Each of the 10 sheets that contain iodine below was calculated with PBE+D3(BJ) in Quantum ESPRESSO, and the table gives the resulting band gap, mean nearest-neighbour distance, electron affinity and ionisation energy.

```
crystal	form	band gap (eV)	mean nearest-neighbour distance (Å)	electron affinity (eV)	ionisation energy (eV)
BiIO	3 layers	1.561	2.6925	4.717	6.3
BiSbS2I2	single layer	1.745	2.7532	4.448	6.2
AgI	single layer	2.043	2.9013	3.576	5.6
MgI2	single layer	3.633	2.9188	2.712	6.3
CuI	turned 180°, I over I	1.823	2.5948	2.843	4.7
PbI2	2 layers	2.444	3.2399	3.815	6.3
HgI2	5 layers	1.151	2.8371	4.775	5.9
CdI2	turned 180°, I over a deeper I	2.307	3.0048	3.943	6.3
Cd2AsI	single layer	0.326	2.6917	3.889	4.2
LaI3	2 layers	3.047	3.1654	3.672	6.7
```

On the whole, the band gap rises with the mean nearest-neighbour distance: where the mean nearest-neighbour distance is larger, the band gap tends to be larger too. One case against the tendency: HgI2 has a mean nearest-neighbour distance of 2.8371 Å and CuI one of 2.5948 Å, but the band gap of HgI2 (1.151 eV) is smaller than that of CuI (1.823 eV). PbI2 and MgI2 likewise do not follow the pattern. PbI2 has a larger mean nearest-neighbour distance than MgI2 (3.2399 Å and 2.9188 Å), while its band gap is smaller, at 2.444 eV for PbI2 and 3.633 eV for MgI2. The largest mean nearest-neighbour distance in the set belongs to PbI2 at 3.2399 Å, the smallest to CuI at 2.5948 Å. With a mean nearest-neighbour distance of 2.9013 Å for AgI and 2.9188 Å for MgI2, the two are close in mean nearest-neighbour distance. Their band gaps, 2.043 eV and 3.633 eV, are not.